Calculated effective hole mass and band gap of crystals of three elements

The following table brings together 12 crystals of three elements, with effective hole mass and band gap for each, as calculated with r2SCAN in the program VASP.

| crystal | structure | hole mass (mₑ) | band gap (eV) |
|---|---|---|---|
| ZrTiSe4 | Pmmn | 0.256 | 0.4 |
| In2BN3 | P6_3mc | 0.247 | 0.7 |
| Cd4HgTe5 | Imm2 | 0.186 | 0.8 |
| ZnHgS2 | R3m | 0.261 | 0.8 |
| Al3Sb2As | P3m1 | 0.219 | 0.8 |
| TiCoBi | half-Heusler | 0.621 | 1.0 |
| Sc4InN5 | Immm | 0.481 | 1.0 |
| Al4SbAs3 | P3m1 | 0.286 | 1.0 |
| ScPO4 | Cmmm | 1.919 | 1.8 |
| LuScS3 | Pnma | 0.556 | 2.0 |
| YAl2N3 | C2/c | 0.538 | 2.1 |
| Al2TeS2 | I4_1md | 1.757 | 3.1 |

Broadly speaking, a larger effective hole mass goes hand in hand with a larger band gap in this table. ZrTiSe4 and Cd4HgTe5 go against the tendency: ZrTiSe4 has the larger effective hole mass of the two (0.256 mₑ against 0.186 mₑ), while its band gap is smaller (0.4 eV against 0.8 eV). Of all the crystals listed, ScPO4 has the largest effective hole mass, namely 1.919 mₑ, and Cd4HgTe5 the smallest, namely 0.186 mₑ.